Using w2dynamics 1.1.5 on the bands of Quantum ESPRESSO 7.5, the maximum lasting d-shell moment and maximum instantaneous d-shell moment were calculated at the PBEsol+DMFT level for 9 crystals of two elements, and the values are summarised in the following table. The structures were not relaxed in this step but had already been optimised with r2SCAN. The calculations assume a paramagnet at 600 K.

| crystal | structure | max. lasting moment of a d shell (μB) | max. instantaneous moment of a d shell (μB) |
|---|---|---|---|
| VAu3 | Cu3Au type | 3.3 | 3.5 |
| Mn3Si | Cu3Au type | 2.4 | 2.9 |
| Fe5Ni4 | I4/mmm | 2.0 | 2.5 |
| VIr | Cmmm | 0.3 | 1.8 |
| CoSi | CsCl type | 0.3 | 1.3 |
| TiAl2 | Cmcm | 0.2 | 1.7 |
| TaNi | P4/nmm | 0.0 | 1.0 |
| TaPd3 | P6_3/mmc | 0.0 | 0.8 |
| CrSi2 | P6_222 | 0.0 | 1.8 |

In general, the maximum instantaneous d-shell moment tends to be larger where the maximum lasting d-shell moment is larger. The comparison of CoSi with CrSi2 runs counter to this trend. Although CoSi has the larger maximum lasting d-shell moment of the two (0.3 μB against 0.0 μB), its maximum instantaneous d-shell moment is smaller (1.3 μB against 1.8 μB).